Lattice parameter c, volume per atom and density of crystals of space group R3 that contain tellurium

In the table, 6 crystals of space group R3 that contain tellurium are given with their lattice parameter c, volume per atom and density, which were obtained from LDA calculations in SIESTA.

```json
[
  {"crystal": "Mg6TeSe5", "c (Å)": 20.5523, "volume per atom (Å³)": 27.0, "density (g/cm³)": 3.43},
  {"crystal": "Zn6TeSe5", "c (Å)": 19.7960, "volume per atom (Å³)": 23.1, "density (g/cm³)": 5.47},
  {"crystal": "Cd6TeSe5", "c (Å)": 21.1273, "volume per atom (Å³)": 28.3, "density (g/cm³)": 5.84},
  {"crystal": "Cr2SiGeTe6", "c (Å)": 19.8389, "volume per atom (Å³)": 26.3, "density (g/cm³)": 6.13},
  {"crystal": "ZrHfTiTe6", "c (Å)": 19.3807, "volume per atom (Å³)": 27.1, "density (g/cm³)": 7.37},
  {"crystal": "Hg6TeSe5", "c (Å)": 21.1839, "volume per atom (Å³)": 29.1, "density (g/cm³)": 8.20}
]
```

- For Hg6TeSe5, a lattice parameter c of 21.1839 Å is calculated, which is the largest in the table. The smallest lattice parameter c is that of ZrHfTiTe6, 19.3807 Å.
- A tendency can be seen for the lattice parameter c to be larger in crystals whose volume per atom is larger.
- An exception is found for ZrHfTiTe6 and Cr2SiGeTe6: the volume per atom of ZrHfTiTe6 is larger (27.1 Å³ against 26.3 Å³), yet its lattice parameter c is smaller (19.3807 Å against 19.8389 Å).
- When one element is replaced by the next one down its group, the lattice parameter c rises at each step: Zn6TeSe5 19.7960 Å, Cd6TeSe5 21.1273 Å, Hg6TeSe5 21.1839 Å.